## Band gap and effective hole mass of crystals of space group I-42m from calculation

For 8 crystals of space group I-42m, the band gap and effective hole mass given below were calculated with PBEsol using SIESTA 5.4.2. All structures were taken after a relaxation with PBE. Only the mean atomic mass is taken from the formula. The other values are calculated.

| crystal | band gap (eV) | hole mass (mₑ) | mean atomic mass (u) |
|---|---|---|---|
| Zr3HfSe8 | 0.5 | 0.30 | 90.3 |
| Mn2InCuTe4 | 0.8 | 0.62 | 99.8 |
| SrCaHf2O6 | 4.1 | 1.01 | 58.1 |
| LaLuAl2O6 | 3.8 | 1.06 | 46.4 |
| NaLaZr2O6 | 3.5 | 1.25 | 44.0 |
| LiMn2InTe4 | 1.2 | 1.28 | 92.8 |
| NaMn2InTe4 | 1.1 | 1.38 | 94.8 |
| Hf3TiO8 | 3.3 | 1.58 | 59.3 |

The largest effective hole mass belongs to Hf3TiO8, at 1.58 mₑ. The smallest belongs to Zr3HfSe8, at 0.30 mₑ. The band gap and the effective hole mass vary here without a clear connection. Calculations with PBEsol tend to give band gaps below experiment.